# Calculated formation energy, minimum direct gap and mean nearest-neighbour distance for crystals that contain oxygen

r2SCAN+D3(BJ) calculations in VASP 6.6.1 supplied the formation energy, minimum direct gap and mean nearest-neighbour distance of the 13 crystals that contain oxygen in the following table. The column of mean atomic mass derives from the formula alone, not from the calculations.

| crystal | mean atomic mass (u) | formation energy (eV/atom) | minimum direct gap (eV) | mean nearest-neighbour distance (Å) |
|---|---|---|---|---|
| Bi4Te3O3 (R3m) | 126.7 | −0.555 | 1.0 | 2.69 |
| CdSnO2 (P4mm) | 65.8 | −1.146 | 1.2 | 2.19 |
| TiN2O6F2 (P-3m1) | 19.1 | −0.863 | 1.7 | 1.40 |
| Na2Bi2SO3 (Imm2) | 68.0 | −1.262 | 1.9 | 2.33 |
| GaN5O14 (I-4) | 18.2 | −0.421 | 2.1 | 1.27 |
| PbO (Pbcm) | 111.6 | −1.289 | 2.7 | 2.23 |
| BiBrO (P4/nmm) | 101.6 | −1.388 | 2.8 | 2.61 |
| Al2Ge4O11 (P-1) | 30.6 | −2.239 | 2.9 | 1.74 |
| Bi2O3 (Fd-3m) | 93.2 | −1.305 | 3.0 | 2.12 |
| SeCO (R3m) | 35.7 | −0.353 | 4.4 | 1.35 |
| LiHO (P4/nmm) | 8.0 | −1.707 | 5.1 | 1.29 |
| ScHO2 (Pnma) | 19.5 | −2.880 | 5.3 | 1.44 |
| Al2O3 (R-3c) | 20.4 | −3.420 | 7.3 | 1.85 |

On the whole, the minimum direct gap is smaller where the formation energy is higher. SeCO and Na2Bi2SO3 do not fit the pattern. With −0.353 eV/atom, SeCO has a higher formation energy than Na2Bi2SO3 with −1.262 eV/atom, yet the minimum direct gap of SeCO (4.4 eV) is larger than that of Na2Bi2SO3 (1.9 eV). Another exception is found for GaN5O14 and CdSnO2. The formation energy of GaN5O14 (−0.421 eV/atom) is higher than that of CdSnO2 (−1.146 eV/atom), whereas the minimum direct gap of GaN5O14, at 2.1 eV, is larger than the 1.2 eV obtained for CdSnO2. No crystal in the table exceeds SeCO in formation energy (−0.353 eV/atom), and none falls below Al2O3 (−3.420 eV/atom).